For 11 films with (110) faces, the work function and surface energy were calculated with PBE, using SIESTA. The results are collected in the following table.

| crystal | crystal structure | film | work function (eV) | surface energy (J/m²) |
|---|---|---|---|---|
| NiIr(110) | P4/mmm | 7.5 Å | 4.768 | 3.0 |
| MnCo2Pd(110) | P4mm | 3.9 Å | 4.293 | 2.1 |
| W2Si3Ge(110) | P4mm | 4.6 Å | 4.525 | 2.1 |
| WP(110) | I4_1md | 3.4 Å | 4.316 | 2.0 |
| Cu(110) | fcc | 6.3 Å | 4.216 | 1.9 |
| FeCo2Ge(110) | Heusler | 6.1 Å | 4.496 | 1.9 |
| NiMoSi(110) | half-Heusler | 4.0 Å | 4.383 | 1.8 |
| MnNi2Sn(110) | Heusler | 6.4 Å | 4.250 | 1.5 |
| TiTaAl8(110) | P2/m | 5.1 Å | 4.055 | 1.3 |
| SrHfZn2(110) | P4/mmm | 4.9 Å | 2.274 | 1.0 |
| AlNi2Sb(110) | Pmm2 | 7.2 Å | 4.210 | 0.7 |

Among the crystals of the table, NiIr(110) had the highest surface energy, at 3.0 J/m², and AlNi2Sb(110) the lowest, at 0.7 J/m². The work function and the surface energy went largely together: a larger work function usually came with a higher surface energy. This did not hold for FeCo2Ge(110) and MnCo2Pd(110). The work function of FeCo2Ge(110) was larger (4.496 eV against 4.293 eV), while its surface energy was lower (1.9 J/m² against 2.1 J/m²).